### Table: density of states near the Fermi level and distance to the site's neighbours for point defects in crystals that contain tantalum

Here we have 8 point defects in crystals that contain tantalum. For each one the table gives the density of states near the Fermi level and distance to the site's neighbours. These are calculated values, from r2SCAN runs in GPAW 26.7.0.

```
crystal  crystal structure                      defect  DOS within 0.4 eV of the Fermi level (states/eV per atom)  mean distance to neighbours (Å)
Ta2NbIr            Heusler                    12.5% Pd                                                       0.53                            2.817
Ta2VC3              I4/mmm                      10% Sc                                                       0.37                            2.237
TaNbVC3               P3m1  Hf-doped, cell of 24 atoms                                                       0.37                            2.231
TaWN2                 Pmm2                      25% Sb                                                       0.31                            2.402
HfTaC2                R-3m                       25% W                                                       0.27                            2.225
Ta3AlC2           P6_3/mmc                      25% Cd                                                       0.26                            3.079
ZrTa5C6              P-3m1                      20% Sc                                                       0.25                            2.325
TaPbSe2              P-6m2                       25% W                                                       0.22                            2.560
```

Look at the distance to the site's neighbours and density of states near the Fermi level columns side by side. No clear trend appears in this set. In this set, Ta3AlC2 with 25% Cd has the largest distance to the site's neighbours: 3.079 Å. HfTaC2 with 25% W lies at the other end, with 2.225 Å.